### Calculated lattice parameter b and density of crystals of space group P2/m that contain sulfur

We start with 9 crystals of space group P2/m that contain sulfur. Their lattice parameter b and density were calculated with optB88-vdW in SIESTA 5.4.2, and the table shows the results. Do not mistake the mean atomic mass for a computed property, because it comes straight from the formula of each crystal.

```
crystal     mean atomic mass (u)   b (Å)  density (g/cm³)
ZrSeS                      67.42  3.7311              4.6
PtSnS4                     73.67  3.6825              5.8
HfSnS4                     70.91  3.6798              5.1
Bi4TeSe2S3                121.76  4.2013              6.9
TiSeS                      52.97  3.4825              4.2
Bi2SeS2                   112.21  4.1314              6.8
ZrHfS4                     66.33  3.6599              4.9
HfSeS                      96.51  3.6998              6.7
ZrSnS4                     56.36  3.7061              4.0
```

- Bi4TeSe2S3 stands out with the largest lattice parameter b in the table (4.2013 Å), while the smallest lattice parameter b belongs to TiSeS (3.4825 Å).
- Crystals with a larger lattice parameter b tend to have a higher mean atomic mass as well, although the trend is not strict.
- Look at ZrSnS4 and HfSnS4 to see that the rule is not strict: ZrSnS4 has a larger lattice parameter b (3.7061 Å against 3.6798 Å), but a lower mean atomic mass (56.36 u against 70.91 u).
- Compare TiSeS 3.4825 Å, ZrSeS 3.7311 Å, HfSeS 3.6998 Å. These crystals differ in one element only, taken from successive periods of the same group, yet the lattice parameter b does not move steadily one way.
- HfSeS and ZrSnS4 have nearly the same lattice parameter b, 3.6998 Å and 3.7061 Å, but clearly different values of mean atomic mass: 96.51 u and 56.36 u.